Calculated volume per atom, band gap and isotopically pure lattice thermal conductivity at 300 K of crystals that contain beryllium

This table gives calculated values of the volume per atom, band gap and isotopically pure lattice thermal conductivity at 300 K for 7 crystals that contain beryllium. The calculations were carried out with r2SCAN in VASP 6.6.1.

```
crystal     structure  volume per atom (Å³)  band gap (eV)  lattice thermal conductivity at 300 K, single isotopes (W/(m K))
Be2SeS          I-42d                  15.8            3.3                                                              67.9
MgBeSe2         P-4m2                  21.5            3.3                                                              27.2
Zn2BeTeSe2       P3m1                  22.7            1.9                                                              18.2
NaBeAs       P6_3/mmc                  18.6            1.7                                                              12.6
BeCdSe2         P-4m2                  22.5            2.0                                                              11.2
NaBeSb       P6_3/mmc                  23.1            1.2                                                               7.6
BeCd3Se4        P-43m                  25.5            1.6                                                               5.9
```

Crystals with a larger band gap tend to have a higher isotopically pure lattice thermal conductivity at 300 K as well, although the relation is not strict. A case that does not fit is that of BeCdSe2 and Zn2BeTeSe2. The band gap is 2.0 eV for BeCdSe2 and 1.9 eV for Zn2BeTeSe2, and the isotopically pure lattice thermal conductivity at 300 K is 11.2 W/(m K) and 18.2 W/(m K), so the crystal with the larger band gap here has the lower isotopically pure lattice thermal conductivity at 300 K.